A computational survey of product of resistivity and mean free path, density, electron mean free path at 300 K and phonon-limited resistivity at 300 K in crystals that contain aluminium

The product of resistivity and mean free path, density, electron mean free path at 300 K and phonon-limited resistivity at 300 K of 6 crystals that contain aluminium were determined by r2SCAN calculations in the unnamed code and are presented below.

| crystal | structure | resistivity × mean free path (×10⁻¹⁶ Ω m²) | density (g/cm³) | electron mean free path at 300 K (nm) | resistivity from phonons at 300 K (μΩ cm) |
|---|---|---|---|---|---|
| Al3NiIrRu | P3m1 | 14.36 | 9.3 | 29 | 8.7 |
| TiAlRu2 | P4/mmm | 10.39 | 8.3 | 11 | 10.5 |
| TaAl3Ni2 | P4/mmm | 13.00 | 7.9 | 12 | 13.5 |
| Al3Co2Ag | P4/mmm | 13.76 | 6.6 | 15 | 13.6 |
| Ta2AlC | R3m | 13.80 | 11.7 | 11 | 13.6 |
| ZrAlC2 | R-3m | 7.92 | 5.1 | 4 | 21.7 |

The highest density in the table, 11.7 g/cm³, belongs to Ta2AlC, and the lowest, 5.1 g/cm³, to ZrAlC2. The product of resistivity and mean free path generally follows the density, being larger in crystals whose density is higher. One departure from the trend concerns TiAlRu2 and Al3Co2Ag: the density of TiAlRu2 is higher (8.3 g/cm³ versus 6.6 g/cm³), yet its product of resistivity and mean free path (10.39 ×10⁻¹⁶ Ω m²) is smaller than that of Al3Co2Ag (13.76 ×10⁻¹⁶ Ω m²).